# Calculated lattice parameter a and net spin moment per atom for crystals of space group P-3m1

What this table holds is the lattice parameter a and net spin moment per atom of 10 crystals of space group P-3m1. None of it is measured: every value comes from LDA calculations run in CP2K.

| crystal | a (Å) | net moment per atom (μB) |
|---|---|---|
| Al2Co | 2.7226 | 0.13 |
| MnMoP2 | 3.1763 | 0.36 |
| TiAl2PbO6 | 3.2828 | 0.00 |
| VTeSe | 3.4047 | 0.26 |
| VSnS4 | 3.4428 | 0.17 |
| FeTe2 | 3.6960 | 0.42 |
| CrTe2 | 3.7437 | 0.80 |
| V2Ge2Te5 | 3.9606 | 0.46 |
| MnZnTe2 | 4.0159 | 1.16 |
| MgMnTe2 | 4.1141 | 1.24 |

Looking across the table, a larger lattice parameter a tends to come with a larger net spin moment per atom. The tendency does not hold for every pair. VSnS4 has the larger lattice parameter a (3.4428 Å against 3.1763 Å for MnMoP2), yet its net spin moment per atom of 0.17 μB is smaller than that of MnMoP2, at 0.36 μB. For V2Ge2Te5 and MnZnTe2 the lattice parameter a barely differs (3.9606 Å, 4.0159 Å), whereas the net spin moment per atom clearly does (0.46 μB, 1.16 μB).